## Table of elastic constant C44, elastic constant C12 and longitudinal speed of sound for crystals of three elements

With PBEsol in VASP 6.6.1, we calculate the elastic constant C44, elastic constant C12 and longitudinal speed of sound of 10 crystals of three elements and list them below.

| crystal | C44 (GPa) | C12 (GPa) | longitudinal speed of sound (km/s) |
|---|---|---|---|
| Na3BiSe4 (I-43m) | 2.15 | 16 | 2.341 |
| Cs3TaO8 (I-42m) | 8.36 | 23 | 2.956 |
| TlSbO3 (R-3) | 11.03 | 62 | 2.906 |
| KZnAs (P6_3/mmc) | 15.38 | 32 | 4.227 |
| Zn3CdSe4 (P-4m2) | 32.73 | 32 | 4.158 |
| LaYSe3 (P3m1) | 36.16 | 58 | 3.651 |
| TiCo2Sn (Heusler) | 105.31 | 146 | 5.827 |
| Ta3NbN2 (P3m1) | 124.73 | 129 | 5.686 |
| TaAlRu2 (Heusler) | 137.05 | 163 | 6.170 |
| HfV2C3 (P-3m1) | 236.86 | 162 | 8.043 |

The longitudinal speed of sound is highest for HfV2C3 and lowest for Na3BiSe4: 8.043 km/s against 2.341 km/s. On the whole, the crystals with the higher longitudinal speed of sound also have the higher elastic constant C44. KZnAs and LaYSe3 break the tendency. The longitudinal speed of sound is higher for KZnAs (4.227 km/s, against 3.651 km/s), while the elastic constant C44 is lower for KZnAs (15.38 GPa, against 36.16 GPa). On average, the longitudinal speed of sound is 3.383 km/s for the 3 crystals that contain selenium and 5.116 km/s for the others.